## Comparison of formation energy, volume per atom and band gap across crystals of space group P4/mmm that contain chlorine

For 8 crystals of space group P4/mmm that contain chlorine, the formation energy, volume per atom and band gap were calculated with PBEsol, using CP2K, and the results are collected in the following table. The column of mean atomic masses was derived from the formulas, not from the calculations.

```
crystal     formation energy (eV/atom)  mean atomic mass (u)  volume per atom (Å³)  band gap (eV)
CsTiI2Cl                         -1.36                 94.01                33.782          0.000
CsTiICl2                         -1.51                 75.72                29.857          0.000
CsSnBrCl2                        -1.49                 80.48                36.612          0.514
Cs2SnPbCl6                       -1.55                 80.44                35.572          1.122
Ca6BiPCl6                        -1.92                 49.51                28.233          1.764
Ca6SbPCl6                        -1.98                 43.28                27.691          1.842
Ca6AsPCl6                        -2.06                 39.93                26.202          1.930
SrMgCl4                          -2.03                 42.29                24.382          3.023
```

Of the crystals listed, CsSnBrCl2 has the largest volume per atom (36.612 Å³), while SrMgCl4 has the smallest volume per atom (24.382 Å³). A tendency can be seen in the table: where the mean atomic mass is higher, the volume per atom is usually larger too. An exception to this is found in CsTiI2Cl and CsSnBrCl2. The mean atomic mass of CsTiI2Cl is higher (94.01 u against 80.48 u), yet its volume per atom is smaller, at 33.782 Å³ compared with 36.612 Å³. Averaged over the 4 crystals that contain caesium, the volume per atom comes to 33.956 Å³, against 26.627 Å³ for the crystals that do not. The series Ca6AsPCl6 26.202 Å³, Ca6SbPCl6 27.691 Å³, Ca6BiPCl6 28.233 Å³ may be considered. A single element is replaced by the next one down its group each time, and the volume per atom is found to increase at every step.